### The density, band gap and mean nearest-neighbour distance of crystals that contain tellurium

For this report I calculated the density, band gap and mean nearest-neighbour distance of 18 crystals that contain tellurium, using r2SCAN in VASP, and the results are gathered in the table below. The mean atomic mass in the table is not a calculated result, as it follows directly from the chemical formula.

\begin{tabular}{lrrrrr}
\hline
crystal & structure & density (g/cm³) & mean atomic mass (u) & band gap (eV) & mean nearest-neighbour distance (Å) \\
\hline
PdPtTe4 & Pca2\_1 & 9.1 & 135.32 & 0.0 & 2.7375 \\
Pb4TeSe3 & Pm-3m & 8.0 & 149.16 & 0.5 & 3.1403 \\
Pb4TeSe2S & Pmmm & 8.0 & 143.30 & 0.4 & 3.0478 \\
Hg5Te3Se2 & Cm & 7.7 & 154.37 & 0.0 & 2.7435 \\
TiRe3Te4S4 & R3m & 7.7 & 103.76 & 0.0 & 2.4729 \\
Hg6TeSe3S2 & P3m1 & 7.7 & 136.01 & 0.0 & 2.6407 \\
NbBiTe4 & P2\_1/m & 7.2 & 135.38 & 0.0 & 2.8621 \\
SnBiSbTe4 & C2/m & 7.0 & 137.12 & 0.0 & 2.9925 \\
BiTe & P6\_3/mmc & 6.8 & 168.29 & 0.0 & 3.1361 \\
GeSb2Te4 & R-3m & 6.6 & 118.08 & 0.0 & 3.0042 \\
Cd3Hg2Te4Se & I-4m2 & 6.5 & 132.78 & 0.3 & 2.7929 \\
LaY3Te4O4 & C2 & 6.3 & 81.67 & 0.0 & 2.4730 \\
Zn5HgTe6 & Pm & 6.0 & 107.76 & 1.2 & 2.6569 \\
CdCu2GeTe4 & I-42m & 6.0 & 102.82 & 0.2 & 2.6138 \\
Cd5Te4Se & Imm2 & 5.6 & 115.14 & 1.0 & 2.7678 \\
RbKPd3Te4 & Fdd2 & 5.6 & 106.03 & 0.6 & 2.8942 \\
Cd6Te5S & P-4m2 & 5.6 & 112.04 & 1.1 & 2.7746 \\
Mg2TeSe & P3m1 & 3.6 & 63.80 & 2.4 & 2.6305 \\
\hline
\end{tabular}

Broadly speaking, the mean atomic mass and the mean nearest-neighbour distance rise together, though there are some exceptions. One exception concerns Hg6TeSe3S2 and RbKPd3Te4. The mean atomic mass is higher for Hg6TeSe3S2 (136.01 u) than for RbKPd3Te4 (106.03 u), while the mean nearest-neighbour distance of Hg6TeSe3S2, at 2.6407 Å, is smaller than that of RbKPd3Te4, at 2.8942 Å.